Product of resistivity and mean free path and density of states near the Fermi level for crystals that contain nickel

For 11 crystals that contain nickel we ran PBEsol calculations in VASP 6.6.1. The table shows the resulting product of resistivity and mean free path and density of states near the Fermi level.

| crystal | structure | resistivity × mean free path (×10⁻¹⁶ Ω m²) | DOS within 0.2 eV of the Fermi level (states/eV per atom) |
|---|---|---|---|
| NiTe2 | CdI2 type | 12.564 | 0.528 |
| ZrNiSi4 | R-3m | 26.653 | 0.273 |
| NiCu2Ir | P4mm | 7.512 | 1.045 |
| AlNi | P4/nmm | 7.967 | 0.573 |
| TiAlNiCu | P4mm | 8.525 | 0.844 |
| NiAuSn2 | P-3m1 | 10.337 | 0.439 |
| MnFeCoNi | Pmm2 | 6.971 | 1.216 |
| NiRh2 | P-3m1 | 3.977 | 1.626 |
| LuNiC2 | Amm2 | 20.448 | 0.275 |
| Al3Ni2Pt | P4/mmm | 8.530 | 0.384 |
| KNi2Se2 | I4/mmm | 13.068 | 1.070 |

On the whole, a higher density of states near the Fermi level goes with a smaller product of resistivity and mean free path in this table. Expect some exceptions. An example that breaks the pattern: KNi2Se2 (density of states near the Fermi level 1.070 states/eV per atom, product of resistivity and mean free path 13.068 ×10⁻¹⁶ Ω m²) and AlNi (density of states near the Fermi level 0.573 states/eV per atom, product of resistivity and mean free path 7.967 ×10⁻¹⁶ Ω m²). Although the density of states near the Fermi level of KNi2Se2 is higher, its product of resistivity and mean free path is larger. ZrNiSi4 comes out on top in product of resistivity and mean free path, at 26.653 ×10⁻¹⁶ Ω m², while NiRh2 sits at the bottom with 3.977 ×10⁻¹⁶ Ω m².